All entries are calculated values: the density of states near the Fermi level and work function of 11 films with (001) faces, computed with PBE+SOC using GPAW. The calculations were performed on structures relaxed beforehand with PBE.

| crystal | crystal structure | film | DOS within 0.2 eV of the Fermi level (states/eV per atom) | work function (eV) |
|---|---|---|---|---|
| Rh(001) | – | 12 Å, Rh at the surface | 1.533 | 5.1 |
| TaB(001) | rock salt | 11.5 Å | 0.235 | 4.9 |
| Au(001) | – | 12 Å, Au at the surface | 0.310 | 4.8 |
| Ta2Au5(001) | – | 12 Å, Ta at the surface | 1.214 | 4.8 |
| Co2PtIrSi4(001) | – | 9 Å, Pt at the surface | 0.425 | 4.7 |
| HfSi(001) | Pnma | 7.9 Å | 0.763 | 4.0 |
| HfC(001) | rock salt | 9.3 Å | 0.170 | 4.0 |
| LaAs(001) | rock salt | 6.2 Å | 0.054 | 3.5 |
| LaTe(001) | rock salt | 16.2 Å | 0.664 | 2.9 |
| YS(001) | rock salt | 13.8 Å | 0.413 | 2.5 |
| LaSe(001) | rock salt | 9.2 Å | 0.456 | 2.4 |

The density of states near the Fermi level shows no systematic dependence on the work function for these crystals.